Using GPAW 26.7.0 with PBEsol, the ionisation energy, electron affinity and band gap were computed for 10 films with (11-20) faces. The table below summarises the results.

```
crystal          crystal structure                   film  ionisation energy (eV)  electron affinity (eV)  band gap (eV)
MgCdS2(11-20)                    –  8 Å, S at the surface                   6.303                    3.93           2.37
NaInS2(11-20)                 R-3m                  5.7 Å                   4.920                    3.50           1.42
NaInSe2(11-20)                R-3m                  7.9 Å                   5.463                    3.64           1.82
Cs2NaBr3(11-20)              P-3m1                  7.1 Å                   5.333                    1.67           3.67
GeSn(11-20)                   P3m1        6.5 Å, H-capped                   4.663                    3.77           0.89
NaBiSeS(11-20)                 R3m                  8.2 Å                   4.819                    3.19           1.63
InAlSb2(11-20)                 R3m                  9.0 Å                   4.785                    4.04           0.74
NaSbTeSe(11-20)                R3m                  6.3 Å                   4.627                    4.01           0.62
AgHF2(11-20)                  R-3m                  3.7 Å                   6.443                    3.95           2.49
KNaF2(11-20)                  R-3m                  7.0 Å                   5.918                    1.01           4.90
```

The highest ionisation energy in the table was that of AgHF2(11-20) (6.443 eV), and the lowest was that of NaSbTeSe(11-20) (4.627 eV). The table showed a tendency for the band gap to be larger in crystals where the ionisation energy was higher. Compared with Cs2NaBr3(11-20), MgCdS2(11-20) had a higher ionisation energy, 6.303 eV against 5.333 eV, and yet a smaller band gap, 2.37 eV against 3.67 eV, contrary to the tendency. A further exception was AgHF2(11-20): its ionisation energy of 6.443 eV was higher than that of KNaF2(11-20) (5.918 eV), yet its band gap (2.49 eV) was smaller than the 4.90 eV found for KNaF2(11-20).